Bismuth-doped crystals: maximum atomic spin moment and change in volume per atom

Below you will find 14 bismuth-doped crystals. Their maximum atomic spin moment and change in volume per atom were computed with PBEsol in the unnamed plane-wave code.

| crystal | crystal structure | defect | max. spin moment of an atom (μB) | change in volume (%) |
|---|---|---|---|---|
| In2Ge2O7 | C2/m | Bi-doped, cell of 33 atoms | 0.210 | 2.1 |
| Cd2SiGeO6 | R3 | Bi-doped, cell of 40 atoms | 0.123 | 5.0 |
| Sr4SnO6 | R-3c | Bi-doped, cell of 44 atoms | 0.140 | 1.7 |
| MnPt3 | Cu3Au type | Bi-doped, cell of 32 atoms | 3.827 | 2.4 |
| TiSiO4 | C2 | Bi-doped, cell of 36 atoms | 0.232 | -3.3 |
| SiO2 | C2/c | Bi-doped, cell of 24 atoms | 0.199 | 4.3 |
| KLaMoO4 | P4/nmm | Bi-doped, cell of 28 atoms | 0.507 | 6.7 |
| MgSe | rock salt | Bi-doped, cell of 54 atoms | 0.288 | 1.5 |
| Cr4InCuSe8 | F-43m | Bi-doped, cell of 28 atoms | 2.918 | 1.1 |
| SiSnSe2S2 | C2 | Bi-doped, +3% biaxial strain in the (001) plane, cell of 30 atoms | 0.148 | 1.9 |
| CdS | wurtzite | Bi-doped, cell of 36 atoms | 0.186 | 2.2 |
| MnTe2 | Pa-3 | Bi-doped, cell of 24 atoms | 3.284 | 12.2 |
| KLuS2 | C2/m | Bi-doped, −1.5% biaxial strain in the (10-10) plane, cell of 36 atoms | 0.281 | 1.5 |
| AgCSN | C2/c | Bi-doped, cell of 32 atoms | 0.110 | 3.7 |

In this table there is no clear relation between change in volume per atom and maximum atomic spin moment. Among these crystals, Bi-doped MnTe2 has the largest change in volume per atom (12.2 %) and Bi-doped TiSiO4 the smallest (-3.3 %).